## Band gap and density of crystals of space group P3m1

Below are 7 crystals of space group P3m1 with their band gap and density. All values were calculated with PBE using VASP.

```
crystal	band gap (eV)	density (g/cm³)
Mg6ZrN	0.00	2.55
In3BiSb2	0.00	5.84
Zn3CdTe4	0.77	5.45
Na4BeHg2	0.00	4.49
Al3InSb4	0.53	4.48
Al2InN3	1.08	4.72
Al3GaSb4	0.38	4.40
```

The density is almost equal for Na4BeHg2 and Al3InSb4, at 4.49 g/cm³ and 4.48 g/cm³, yet their band gap differs clearly, 0.00 eV against 0.53 eV. Sorting by density does not bring the band gap into any clear order. As a rule, band gaps from PBE come out smaller than measured.